Calculations with r2SCAN, carried out in VASP, give the longitudinal speed of sound, effective electron mass and lattice parameter c of the 9 crystals of space group I-4 that contain selenium listed below.

```
crystal      longitudinal speed of sound (km/s)  electron mass (mₑ)   c (Å)
Al4SeC2S                                    8.1                0.32   9.738
Ga4SeC2S                                    6.2                0.30   9.891
In4SeC2S                                    4.8                0.08  10.771
AlCd2CuSe4                                  4.1                0.11  11.547
Al2CuAuSe4                                  4.0                0.13  11.127
AlCdCuHgSe4                                 3.9                0.07  11.557
Cd4TeSeS2                                   3.8                0.11  12.187
CaMgInAgSe4                                 3.7                0.19  11.730
In2CdSe4                                    3.1                0.15  11.656
```

A tendency can be seen for the lattice parameter c to be smaller in crystals whose longitudinal speed of sound is higher. An exception to the tendency is found in Cd4TeSeS2 and In2CdSe4, where the longitudinal speed of sound is higher for Cd4TeSeS2 (3.8 km/s versus 3.1 km/s) while the lattice parameter c of Cd4TeSeS2 is larger (12.187 Å versus 11.656 Å). Among these crystals, the highest longitudinal speed of sound belongs to Al4SeC2S (8.1 km/s) and the lowest longitudinal speed of sound to In2CdSe4 (3.1 km/s).